In UPET 0.3.1, we ran PET-OMat-S calculations on 10 point defects in crystals that contain silicon. The table holds the resulting change in volume per atom and distance to the site's neighbours.

| crystal | crystal structure | defect | change in volume (%) | mean distance to neighbours (Å) |
|---|---|---|---|---|
| SiC | P6_3mc | 5.56% P | -0.73 | 1.827 |
| Co3PtSi4 | R3 | 25% Ni | 0.04 | 2.615 |
| Sc4Ir7Si6 | Im-3m | Al-doped, cell of 34 atoms | 0.42 | 2.597 |
| TiPtSi | I-4m2 | 25% Ta, −0.8% biaxial strain in the (001) plane | 0.85 | 2.565 |
| SiGe3Sn2N8 | Pm | Sb-doped, cell of 28 atoms | 0.96 | 1.988 |
| LiAlSi | P4/nmm | 6.25% Cd | 1.00 | 2.881 |
| HfPtSi | Pnma | 25% Au | 1.53 | 2.563 |
| Si2Ge9C | P3m1 | Sn-doped, cell of 36 atoms | 1.93 | 2.603 |
| GaNi6Si | P4/mmm | 16.7% Pt | 6.78 | 2.573 |
| SiO2 | I-4m2 | 20% Bi | 14.01 | 2.141 |

The distance to the site's neighbours does not follow the change in volume per atom in any clear way here. The largest distance to the site's neighbours in the table belongs to LiAlSi with 6.25% Cd and the smallest distance to the site's neighbours to SiC with 5.56% P.